We ran MS2 calculations in VASP for 14 crystals of three elements. The table shows the resulting minimum direct gaps. All crystal structures had been relaxed with PBEsol before these calculations. Unlike the other columns, the mean atomic mass follows directly from the formula.

\begin{tabular}{lrr}
\hline
crystal & mean atomic mass (u) & minimum direct gap (eV) \\
\hline
GaInS3 (R32) & 56 & 1.1 \\
CdSe4S (Pmn2\_1) & 77 & 1.2 \\
TaVO5 (P2/m) & 45 & 1.3 \\
In2SeS (Pmn2\_1) & 85 & 1.5 \\
Ce2HfO6 (P-3m1) & 62 & 1.9 \\
Zn4CdS5 (R3m) & 53 & 2.0 \\
AlInO3 (Cm) & 38 & 2.4 \\
HfSnO4 (P-4m2) & 60 & 2.4 \\
MgZn3S4 (P3m1) & 44 & 2.8 \\
Ge2SiN4 (Cc) & 33 & 3.0 \\
Hf3TiO8 (Amm2) & 59 & 3.3 \\
AlGaO3 (R-3) & 29 & 4.5 \\
TiGe2O6 (C2) & 32 & 4.6 \\
Si2CO6 (C2) & 18 & 6.9 \\
\hline
\end{tabular}

Where the mean atomic mass is higher, the minimum direct gap is usually smaller. HfSnO4 is an exception. Its mean atomic mass is higher than that of TaVO5 (60 u against 45 u), but its minimum direct gap is larger (2.4 eV against 1.3 eV).

A further case is Hf3TiO8 against AlInO3. With 59 u, Hf3TiO8's mean atomic mass is higher than the 38 u of AlInO3. Even so, Hf3TiO8's minimum direct gap of 3.3 eV is larger than the 2.4 eV of AlInO3. Of all crystals here, Si2CO6 has the largest minimum direct gap (6.9 eV) and GaInS3 the smallest minimum direct gap (1.1 eV). Crystals that contain sulfur (5 of them) average 1.7 eV in minimum direct gap, the rest 3.4 eV.